### Table of effective electron mass and band gap for crystals that contain nitrogen

Please find below the effective electron mass and band gap of 8 crystals that contain nitrogen, which I calculated with rev-vdW-DF2 in VASP 6.6.1. The crystal structures had been relaxed beforehand with PBE. The mean atomic mass is simply derived from the formula and is not a calculated result.

```
crystal	electron mass (mₑ)	band gap (eV)	mean atomic mass (u)
ScAl3In2N6 (Cm)	0.2	1.67	36.6
Si5GeN8 (I-4)	0.7	3.56	23.2
Ge2SnN4 (R3m)	0.1	0.75	45.7
Hf5GeN8 (I-4)	0.7	1.76	76.9
Al5GaN6 (Cm)	0.3	3.60	24.1
ScGa3In2N6 (Cm)	0.1	0.96	47.3
ZnSiN2 (R-3m)	0.4	2.12	30.4
YAlN2 (C2/m)	0.3	1.94	36.0
```

In the table, Al5GaN6 has the largest band gap and Ge2SnN4 the smallest band gap, with values of 3.60 eV and 0.75 eV respectively. Crystals with a larger band gap tend, on the whole, to have a lower mean atomic mass. This does not hold for Hf5GeN8 and Ge2SnN4. The band gap of Hf5GeN8 is larger, at 1.76 eV against 0.75 eV, but its mean atomic mass is higher, at 76.9 u against 45.7 u.